# Table of mean nearest-neighbour distance, effective electron mass and density for crystals of space group C2

The table lists the mean nearest-neighbour distance, effective electron mass and density of 9 crystals of space group C2, calculated with PBE in CP2K 2026.2. The mean atomic mass is taken from the formula, not from any calculation.

```
crystal   mean atomic mass (u)  mean nearest-neighbour distance (Å)  electron mass (mₑ)  density (g/cm³)
BiSbS3                    85.4                                2.579               0.492             5.12
Si5Ge6Sn                  57.9                                2.447               0.137             4.13
Cu6HS2Cl                  48.2                                1.972               0.285             5.43
Al2B3As5                  46.1                                2.183               0.357             4.39
LaYNb2O8                  45.1                                1.973               1.384             5.55
HfSiO4                    45.1                                1.703               0.671             3.24
SiGe3O8                   31.2                                1.713               0.525             3.39
ZrSiO4                    30.6                                1.713               0.668             2.13
Li6HS2Cl                  14.2                                2.139               0.560             1.35
```

The highest density belongs to LaYNb2O8 (5.55 g/cm³), the lowest density to Li6HS2Cl (1.35 g/cm³). As a rule, the density is higher where the mean atomic mass is higher.

The tendency fails for Si5Ge6Sn compared with LaYNb2O8: mean atomic mass 57.9 u against 45.1 u, yet density 4.13 g/cm³ against 5.55 g/cm³, so its density is lower despite its higher mean atomic mass. More room per atom makes Si5Ge6Sn the less dense crystal: 23.275 Å³, compared with 13.511 Å³ for LaYNb2O8. This more than offsets its heavier atoms.

Densities from PBE are usually slightly too low, since its volumes are usually slightly larger than measured.